## Work function and density of states near the Fermi level for a set of films that contain hafnium

This table covers 13 films that contain hafnium. For each, it gives the work function and density of states near the Fermi level, calculated with PBE in Quantum ESPRESSO 7.5. Structural relaxation was done separately, with PBEsol.

```
crystal           crystal structure                     film  work function (eV)  DOS within 0.2 eV of the Fermi level (states/eV per atom)
HfTiN2(110)                  P4/mmm                    6.6 Å                2.41                                                       0.43
HfTiCN(110)                  P4/mmm                    4.5 Å                2.77                                                       0.33
HfTiN(100)                   Pmn2_1                    9.4 Å                3.26                                                       0.79
HfTa2C3(110)                      –   9 Å, Hf at the surface                3.37                                                       0.38
HfTaC2(110)                  P4/mmm                   11.3 Å                3.39                                                       0.31
HfPtSi2(010)                 Pmc2_1                   13.6 Å                3.41                                                       0.56
Hf2Ti3Si10(001)                   –  11 Å, Hf at the surface                3.52                                                       0.46
HfN(10-10)                NiAs type                   10.8 Å                3.83                                                       0.37
ZrHfN2(11-20)                 P-6m2                    9.4 Å                3.85                                                       0.51
Zr3Hf2Ta5N5(100)                  –   8 Å, Hf at the surface                3.92                                                       0.82
HfMoN2(11-20)                 P-6m2                    8.9 Å                3.94                                                       0.62
Zr3Hf(0001)                P6_3/mmc                   10.2 Å                4.25                                                       1.46
HfTa3(010)                     Cmmm                    4.7 Å                4.49                                                       1.76
```

In most cases, a higher density of states near the Fermi level goes with a larger work function. Compare HfTiN(100) with HfN(10-10). The density of states near the Fermi level of HfTiN(100) is higher, at 0.79 states/eV per atom against 0.37 states/eV per atom. But its work function is smaller, at 3.26 eV against 3.83 eV. HfTiN2(110) and HfTaC2(110) form another counterexample. The density of states near the Fermi level of HfTiN2(110) is higher (0.43 states/eV per atom against 0.31 states/eV per atom), while its work function is smaller (2.41 eV against 3.39 eV). HfTa3(010) has the highest density of states near the Fermi level, 1.76 states/eV per atom. HfTaC2(110) has the lowest density of states near the Fermi level, 0.31 states/eV per atom. For the 3 crystals that contain carbon, the density of states near the Fermi level averages 0.34 states/eV per atom. The remaining crystals average 0.78 states/eV per atom.